Tabulated defect formation energy and maximum gap near the Fermi level of lithium interstitials

For 6 lithium interstitials, the defect formation energy and maximum gap near the Fermi level were calculated with PBE+D3(BJ) in Quantum ESPRESSO. The results are given in the following table.

| crystal | crystal structure | defect | defect formation energy (eV) | max. gap near the Fermi level (eV) |
|---|---|---|---|---|
| AlCl3 | C2/m | Li interstitial, +2.4% biaxial strain in the (001) plane, cell of 33 atoms | 0.4 | 4.9 |
| SbSI | Pnma | Li interstitial, cell of 25 atoms | -0.7 | 1.5 |
| MgCl2 | R-3m | Li interstitial, cell of 37 atoms | 1.5 | 5.5 |
| SbI3 | P-31m | Li interstitial, cell of 25 atoms | -1.1 | 1.7 |
| Sb2SeSI2 | Pmn2_1 | Li interstitial, cell of 25 atoms | -0.8 | 1.4 |
| SnS2 | CdI2 type | Li interstitial, −1.2% biaxial strain in the (0001) plane, cell of 28 atoms | -1.7 | 1.4 |

- The highest defect formation energy in the table belongs to the Li interstitial in MgCl2 (1.5 eV). The lowest belongs to the Li interstitial in SnS2 (-1.7 eV).
- The data indicate that defect formation energy and maximum gap near the Fermi level tend to increase together. A higher defect formation energy is mostly accompanied by a larger maximum gap near the Fermi level.
- One exception is the Li interstitial in SbSI, compared with the Li interstitial in SbI3. Although the defect formation energy of the Li interstitial in SbSI is higher (-0.7 eV against -1.1 eV), its maximum gap near the Fermi level (1.5 eV) is smaller than that of the Li interstitial in SbI3 (1.7 eV).
- For the 3 crystals in the table that contain sulfur, the mean defect formation energy amounts to -1.1 eV. The remaining crystals average 0.3 eV.